### Crystals of three elements: band gap and formation energy

Here are 11 crystals of three elements with their band gap and formation energy, all calculated with r2SCAN in VASP.

| crystal | band gap (eV) | formation energy (eV/atom) |
|---|---|---|
| MgSiO3 (C2/c) | 5.48 | -3.1069 |
| Ca2OF2 (Cmmm) | 3.43 | -3.5361 |
| GaInP2 (Cm) | 0.81 | -0.2797 |
| W3MoO12 (P4/mmm) | 0.52 | -2.2087 |
| GeSn3C2 (Cm) | 0.00 | 0.6988 |
| AlInAs2 (P-6m2) | 0.00 | -0.1462 |
| In2Au2C3 (R3m) | 0.00 | 1.2864 |
| NbV3Se8 (C2/m) | 0.00 | -0.8008 |
| Y4TaN5 (I4) | 0.00 | -1.8337 |
| Mg3CdCu8 (P-4m2) | 0.00 | -0.1045 |
| Hf4Al3C6 (P6_3/mmc) | 0.00 | -0.8560 |

The formation energy ranges from -3.5361 eV/atom for Ca2OF2 up to 1.2864 eV/atom for In2Au2C3. Crystals with a larger band gap mostly have a lower formation energy, though not without exception. GaInP2 and Y4TaN5 go against this: GaInP2 has the larger band gap (0.81 eV against 0.00 eV), yet its formation energy is higher, -0.2797 eV/atom against -1.8337 eV/atom. The mean formation energy is -2.9506 eV/atom among the crystals that contain oxygen (there are 3) and -0.2545 eV/atom among the others.